Calculated effective hole mass and band gap for crystals that contain oxygen

For 6 crystals that contain oxygen, the effective hole mass and band gap were calculated with WC, using GPAW. The results are collected in the table that follows. The geometries were not optimised in these calculations but taken from an earlier relaxation with PBE. No calculation was needed for the mean atomic mass, which is fixed by the composition of each crystal.

```
crystal          hole mass (mₑ)  mean atomic mass (u)  band gap (eV)
BaTiO3 (R3m)               1.56                 46.64           2.56
BiSbO4 (Cmmm)              0.69                 65.79           0.76
KZrTiBiO6 (Cm)             0.97                 48.32           3.01
ScNbO4 (P-4m2)             1.41                 33.64           1.85
Si3CO8 (C2/m)              1.56                 18.69           3.17
HgSbAsO6 (P312)            1.00                 54.81           0.46
```

A higher mean atomic mass usually goes along with a smaller band gap, although the pattern is not strict. One departure from the rule concerns KZrTiBiO6 and ScNbO4. Although KZrTiBiO6 has the higher mean atomic mass (48.32 u, compared with 33.64 u), its band gap of 3.01 eV is larger than the 1.85 eV of ScNbO4.